**Computed degree of spin polarisation near the Fermi level, maximum atomic spin moment and density of states near the Fermi level across crystals that contain carbon**

For 7 crystals that contain carbon, I calculated degree of spin polarisation near the Fermi level, maximum atomic spin moment and density of states near the Fermi level with LAK in VASP 6.6.1, and the table collects them. For the structures themselves, a prior relaxation with PBEsol was used.

```
crystal  structure  degree of spin polarisation (%)  max. spin moment of an atom (μB)  DOS within 0.2 eV of the Fermi level (states/eV per atom)
Mn3ZnC       Pm-3m                             3.33                              3.23                                                        0.5
ZrCrCN      P4/mmm                            36.94                              2.61                                                        0.2
HfCrCN      P4/mmm                            37.42                              2.60                                                        0.2
TiCrCN         R3m                            48.22                              2.53                                                        0.3
ZnFe3C       Pm-3m                            59.35                              2.53                                                        0.7
Fe4C         Pm-3m                            64.04                              3.13                                                        0.6
EuSiCO        P3m1                            68.54                              6.07                                                        0.8
```

Crystals with a higher density of states near the Fermi level mostly have a higher degree of spin polarisation near the Fermi level as well, though not in every case. Mn3ZnC goes against this: its density of states near the Fermi level is higher than that of HfCrCN (0.5 states/eV per atom against 0.2 states/eV per atom), yet its degree of spin polarisation near the Fermi level is lower, 3.33 % against 37.42 %.